### Lattice parameter a and band gap of crystals of space group P4mm that contain oxygen

For 9 crystals of space group P4mm that contain oxygen, the table gives the lattice parameter a and band gap as calculated in SIESTA 5.4.2 at the optB88-vdW level. The column for mean atomic mass comes from the formula, not from the calculations.

```json
[
  {"crystal": "LuScCl2O2", "a (Å)": 3.693, "mean atomic mass (u)": 53.80, "band gap (eV)": 3.8},
  {"crystal": "LuScBr2O2", "a (Å)": 3.701, "mean atomic mass (u)": 68.62, "band gap (eV)": 3.3},
  {"crystal": "LuScI2O2", "a (Å)": 3.807, "mean atomic mass (u)": 84.29, "band gap (eV)": 1.9},
  {"crystal": "CaTi2PbO6", "a (Å)": 3.896, "mean atomic mass (u)": 43.90, "band gap (eV)": 2.0},
  {"crystal": "CuSnO2", "a (Å)": 3.903, "mean atomic mass (u)": 53.56, "band gap (eV)": 0.0},
  {"crystal": "CdCuSn2O4", "a (Å)": 3.961, "mean atomic mass (u)": 59.67, "band gap (eV)": 0.0},
  {"crystal": "KNbO3", "a (Å)": 4.008, "mean atomic mass (u)": 36.00, "band gap (eV)": 1.4},
  {"crystal": "Ba2TiSnO6", "a (Å)": 5.784, "mean atomic mass (u)": 53.72, "band gap (eV)": 1.9},
  {"crystal": "Ba2TiPbO6", "a (Å)": 5.875, "mean atomic mass (u)": 62.57, "band gap (eV)": 0.5}
]
```

Crystals with a larger lattice parameter a mostly have a smaller band gap. Ba2TiSnO6 and CuSnO2 go against this tendency. Ba2TiSnO6 has the larger lattice parameter a (5.784 Å against 3.903 Å), yet its band gap is larger: 1.9 eV against 0.0 eV. Similar lattice parameters a do not guarantee similar band gaps: CaTi2PbO6 has 3.896 Å and 2.0 eV, CuSnO2 has 3.903 Å and 0.0 eV. The lattice parameter a ranges from 3.693 Å for LuScCl2O2 to 5.875 Å for Ba2TiPbO6. In the series LuScCl2O2 3.693 Å, LuScBr2O2 3.701 Å, LuScI2O2 3.807 Å, one element moves down its group and the lattice parameter a rises at each step.

These results say nothing about whether each crystal can actually be made, and some are known only from calculations.